**Table of density of states near the Fermi level and Fermi velocity for crystals with the hcp structure**

Here we compare 13 crystals with the hcp structure. We calculate their density of states near the Fermi level and Fermi velocity with PBE, using CP2K.

| crystal | DOS within 0.2 eV of the Fermi level (states/eV per atom) | mean Fermi velocity (×10⁵ m/s) |
|---|---|---|
| Cr | 1.59 | 3.11 |
| V | 1.78 | 3.17 |
| Fe | 1.28 | 3.56 |
| Mo | 1.30 | 5.08 |
| Cs | 1.24 | 5.37 |
| Rb | 0.89 | 7.00 |
| Os | 0.59 | 7.80 |
| K | 0.75 | 7.91 |
| Na | 0.47 | 10.36 |
| Sb | 0.69 | 10.82 |
| Pb | 0.54 | 11.89 |
| Bi | 0.62 | 12.39 |
| Zn | 0.19 | 14.24 |

On the whole, the crystals with the higher density of states near the Fermi level have the lower Fermi velocity. The tendency fails for Bi against Na: the density of states near the Fermi level of Bi is higher (0.62 states/eV per atom versus 0.47 states/eV per atom), and still its Fermi velocity is higher (12.39 ×10⁵ m/s versus 10.36 ×10⁵ m/s). Of all entries, Zn shows the highest Fermi velocity (14.24 ×10⁵ m/s), while Cr shows the lowest Fermi velocity (3.11 ×10⁵ m/s).